The net spin moment per atom outside the frozen 4f shells and volume per atom of crystals of space group Cmcm that contain iron

For 6 crystals of space group Cmcm that contain iron, the net spin moment per atom outside the frozen 4f shells and volume per atom were computed with PBE in VASP, and the results appear in the table. The average atomic mass came from the formula alone, not from the calculations.

```
crystal     mean atomic mass (u)  net moment per atom, without frozen 4f (μB)  volume per atom (Å³)
Er2Al9Fe3                  53.21                                        0.121                 15.90
Ho2Y3AlFe5                 82.07                                        0.091                 19.76
PrZrFeGe4                  82.64                                        0.233                 19.45
TbAl2In2Fe                 83.06                                        0.000                 19.91
RbErFeSe3                  90.91                                        0.000                 28.74
PrFe6Sn6                   91.40                                        1.023                 17.93
```

Broadly, the crystals with the larger net spin moments per atom outside the frozen 4f shells were those with the smaller volumes per atom. One exception was PrZrFeGe4 compared with Er2Al9Fe3. Its net spin moment per atom outside the frozen 4f shells was larger, at 0.233 μB versus 0.121 μB, but its volume per atom, at 19.45 Å³, was larger than the 15.90 Å³ of Er2Al9Fe3.